For 10 crystals that contain mercury, the density and volume per atom below were calculated with r2SCAN in VASP. The mean atomic mass follows directly from the formula and is not a calculated value.

```
crystal            structure  mean atomic mass (u)  density (g/cm³)  volume per atom (Å³)
V2HgP4O14                P-1                    31             4.18                 12.30
Zn4Hg2SeS5              P3m1                    75             5.65                 22.09
Zn3CdHgSe5              Imm2                    90             5.96                 25.18
Cd3HgSe4                  Pm                   107             6.08                 29.13
CdHgSeS               P222_1                   106             6.40                 27.50
MgHg3Te2S2              P3m1                   118             6.59                 29.76
RbHgH3      cubic perovskite                    58             6.67                 14.39
Hg4Te2SeS              P-42m                   146             7.67                 31.63
HgPbO2                  R-3m                   110             8.79                 20.78
Hg2O                   Pn-3m                   139             9.90                 23.33
```

The largest volume per atom belongs to Hg4Te2SeS, at 31.63 Å³, and the smallest volume per atom to V2HgP4O14, at 12.30 Å³. Where the mean atomic mass is higher, the volume per atom tends to be larger as well. An exception: HgPbO2 has a higher mean atomic mass than Zn3CdHgSe5 (110 u against 90 u), and still its volume per atom of 20.78 Å³ is smaller than that of Zn3CdHgSe5, 25.18 Å³. Compare Hg2O with Cd3HgSe4 as well. The mean atomic mass of Hg2O is higher (139 u versus 107 u), while its volume per atom is smaller (23.33 Å³ versus 29.13 Å³), which is another exception. Those that contain selenium, 5 in all, average 27.11 Å³ in volume per atom. The remaining crystals average 20.11 Å³.